**Bulk modulus, volume per atom and shear modulus for a set of crystals that contain selenium**

Calculations with PBEsol, carried out in VASP 6.6.1, yielded the bulk modulus, volume per atom and shear modulus of the 7 crystals that contain selenium shown in the table.

<table>
<tr><th>crystal</th><th>structure</th><th>bulk modulus (GPa)</th><th>volume per atom (Å³)</th><th>shear modulus (GPa)</th></tr>
<tr><td>SnSe2</td><td>Pbca</td><td>30</td><td>28.30</td><td>3</td></tr>
<tr><td>Bi3SbTe4Se2</td><td>Cm</td><td>33</td><td>31.41</td><td>21</td></tr>
<tr><td>ScAlGa2Se6</td><td>R3</td><td>73</td><td>21.71</td><td>20</td></tr>
<tr><td>Mg3ZnSe4</td><td>P-6m2</td><td>54</td><td>23.78</td><td>16</td></tr>
<tr><td>AlGaSe3</td><td>R32</td><td>76</td><td>20.84</td><td>31</td></tr>
<tr><td>Al2GaInSe6</td><td>R3</td><td>74</td><td>21.82</td><td>30</td></tr>
<tr><td>Ga2CuAgSe4</td><td>I-4</td><td>65</td><td>22.89</td><td>24</td></tr>
</table>

With 31 GPa, the shear modulus of AlGaSe3 is the highest in the table. That of SnSe2, 3 GPa, is the lowest. A higher bulk modulus is in general accompanied by a higher shear modulus. The tendency is not followed by ScAlGa2Se6 and Bi3SbTe4Se2. Although the bulk modulus of ScAlGa2Se6 is higher (73 GPa against 33 GPa), its shear modulus is lower than that of Bi3SbTe4Se2 (20 GPa against 21 GPa). The 4 crystals that contain gallium have a mean shear modulus of 26 GPa, against 13 GPa for the remaining ones.

The ability to make all of these crystals is not demonstrated by such calculations, and some of them are known only on paper.